## Formation energy, band gap, lattice parameter a and density of crystals of space group R32

For 12 crystals of space group R32, the formation energy, band gap, lattice parameter a and density were calculated with r2SCAN+D3(BJ)-ATM, using the unnamed code, and the results are collected in the following table.

| crystal | formation energy (eV/atom) | band gap (eV) | a (Å) | density (g/cm³) |
|---|---|---|---|---|
| GaInS3 | -0.75 | 0.98 | 6.37 | 4.7 |
| LaScAl2O6 | -3.53 | 4.23 | 5.24 | 5.4 |
| BaZrAl2O6 | -3.20 | 3.54 | 5.33 | 5.8 |
| GaInTe3 | -0.24 | 0.00 | 7.27 | 6.3 |
| LaLuAl2O6 | -3.60 | 5.43 | 5.29 | 7.4 |
| GaInSe3 | -0.56 | 0.00 | 6.71 | 6.0 |
| LaLuGa2O6 | -2.94 | 4.58 | 5.45 | 8.1 |
| LaAl2BiO6 | -2.97 | 3.24 | 5.35 | 7.7 |
| BaTiAl2O6 | -2.98 | 1.88 | 5.27 | 5.2 |
| GaInO3 | -1.94 | 2.41 | 5.26 | 7.0 |
| BaHfAl2O6 | -3.18 | 3.80 | 5.33 | 7.2 |
| GaIn3O6 | -1.88 | 1.97 | 5.38 | 7.1 |

The formation energy is highest for GaInTe3, at -0.24 eV/atom, and lowest for LaLuAl2O6, at -3.60 eV/atom. As a rule, though with some exceptions, the crystals with a larger band gap are those with a lower formation energy. LaLuGa2O6 departs from this trend. Its band gap is larger than that of BaZrAl2O6 (4.58 eV against 3.54 eV), yet its formation energy is higher (-2.94 eV/atom against -3.20 eV/atom). The comparison of GaInO3 with BaTiAl2O6 likewise departs from the trend. Here GaInO3 exhibits the larger band gap (2.41 eV versus 1.88 eV), yet its formation energy of -1.94 eV/atom is higher than the -2.98 eV/atom found for BaTiAl2O6. In the series BaTiAl2O6 -2.98 eV/atom, BaZrAl2O6 -3.20 eV/atom, BaHfAl2O6 -3.18 eV/atom, a single element is replaced by the next one down its group, but the formation energy neither rises nor falls consistently. A mean formation energy of -2.91 eV/atom is found for the 9 crystals that contain oxygen, as against -0.52 eV/atom for the rest of the table.